### Log entry: band gap and maximum atomic spin moment of crystals that contain carbon

This entry collects band gap and maximum atomic spin moment of 7 crystals that contain carbon. We calculated everything with optB86b-vdW, using VASP. The crystal structures were relaxed beforehand with PBEsol. The mean atomic mass doesn't depend on the calculations at all. It follows from the formula.

```
crystal         structure  band gap (eV)  mean atomic mass (u)  max. spin moment of an atom (μB)
Fe3Co3Pb2C2          Pmmm          0.000                  78.3                             1.115
MnCoTeC            Pmn2_1          0.000                  63.4                             2.261
MnCoSeC            Pmn2_1          0.000                  51.2                             1.998
Sc3FeC4              Immm          0.000                  29.8                             0.511
Na3MnAsCO7         P2_1/m          1.137                  24.8                             4.452
Na6Mn2AsPC2O14         Pm          1.539                  23.1                             4.471
Na3MnPCO7          P2_1/m          2.110                  21.5                             4.481
```

Of all crystals in the table, Na3MnPCO7 has the largest maximum atomic spin moment (4.481 μB) and Sc3FeC4 the smallest maximum atomic spin moment (0.511 μB). In most cases the crystal with the larger band gap also has the larger maximum atomic spin moment. If we group the 3 crystals that contain oxygen on their own, their maximum atomic spin moment averages 4.468 μB. The others average 1.471 μB.